The values in the following table are the mean nearest-neighbour distance and formation energy of 10 crystals that contain tin. I obtained them from PBEsol calculations carried out in VASP.

| crystal | structure | mean nearest-neighbour distance (Å) | formation energy (eV/atom) |
|---|---|---|---|
| BaSrZrSnO6 | P4_2/mmc | 2.23 | −2.8771 |
| Zn2SiSnO6 | R-3 | 1.92 | −1.8618 |
| Cs4SnTeS3 | Imm2 | 2.94 | −0.9517 |
| TiSnSe4 | Cmmm | 2.55 | −0.5469 |
| LiMgAuSn | F-43m | 2.86 | −0.4511 |
| ZnSnTe2 | P-3m1 | 2.96 | −0.2127 |
| SiGeSn | C2/m | 2.47 | 0.0704 |
| Cd4Sn3Pb | I-42m | 2.94 | 0.1181 |
| SiSn2Pb | P-4m2 | 2.70 | 0.2170 |
| SnSeSN2 | I-4m2 | 2.11 | 0.6052 |

Of the crystals listed, SnSeSN2 has the highest formation energy, 0.6052 eV/atom, and BaSrZrSnO6 the lowest, −2.8771 eV/atom. Between formation energy and mean nearest-neighbour distance there is no evident link in these data.